**Calculated shear modulus and longitudinal speed of sound for crystals of space group C2**

For 19 crystals of space group C2, shear modulus and longitudinal speed of sound as calculated with MACE-MPA-0+D3(BJ) using MACE 0.3.16.

```
crystal        shear modulus (GPa)  longitudinal speed of sound (km/s)
Hg3TeS2                         12                                2.19
Ge2SnS6                         15                                3.66
Na2BiSbO4                       27                                3.73
Pb2CO6                          26                                3.73
SnSiO4                          15                                3.81
AlGaCu2Te2Se2                   23                                4.06
In2Cu2TeS3                      20                                4.14
AlGa5Sb4As2                     28                                4.24
Lu4S5O                          30                                4.30
Si2SnCO8                        32                                4.97
Si4GeSnO12                      33                                5.01
MgSc3HfIn3O12                   27                                5.31
MgSc4HfIn2O12                   24                                5.50
Y2ScCu2AgO6                     33                                5.55
CdGe2SnO7                       42                                5.68
Zr3Hf3Si2O16                    38                                6.12
Y2TaNbO8                        68                                6.14
SiGe3Sn2N8                      71                                6.90
Si2CO6                          69                                8.04
```

Shear modulus is highest for SiGe3Sn2N8 (71 GPa) and lowest for Hg3TeS2 (12 GPa). Longitudinal speed of sound and shear modulus tend to rise together in this table. For MgSc4HfIn2O12 the longitudinal speed of sound is higher than for AlGa5Sb4As2 (5.50 km/s, 4.24 km/s), but the shear modulus is lower (24 GPa, 28 GPa). For Zr3Hf3Si2O16 and Y2TaNbO8, longitudinal speed of sound is nearly equal at 6.12 km/s and 6.14 km/s, yet shear modulus is 38 GPa and 68 GPa. Crystals that contain sulfur (4 of them) average 19 GPa in shear modulus, against 37 GPa for the others.